We report the density and volume per atom of 13 crystals of space group R3m that contain silicon. The values were obtained from PBE calculations in the unnamed code. The mean atomic mass follows from the formula alone and does not come from the calculations.

```
crystal      density (g/cm³)  mean atomic mass (u)  volume per atom (Å³)
SiC3                   3.251                    16                   8.2
MgSiN2                 3.013                    20                  11.1
Si5C3                  2.965                    22                  12.4
TiSi8SnC10             3.751                    26                  11.3
HfSi7C8                4.379                    29                  11.2
TiCoNi3Si10            4.486                    38                  13.9
Zr2Si3Ge3C2            4.771                    51                  17.7
CoNiPdIrSi8            6.127                    53                  14.5
Si9Sn5                 3.910                    60                  25.7
Ta2Si3Ge3C2            7.078                    69                  16.1
ZrTi2Ta2Si5            6.601                    69                  17.3
Ti2Ta2NbSi5            6.813                    69                  16.8
HfTa2Nb2Si5            8.229                    87                  17.5
```

The volume per atom is largest for Si9Sn5 and smallest for SiC3. The volume per atom mostly increases with the mean atomic mass, so a higher mean atomic mass usually means a larger volume per atom. Ta2Si3Ge3C2 and Zr2Si3Ge3C2 run against this tendency. Ta2Si3Ge3C2 has the higher mean atomic mass of the two (69 u against 51 u), yet its volume per atom is smaller (16.1 Å³ against 17.7 Å³).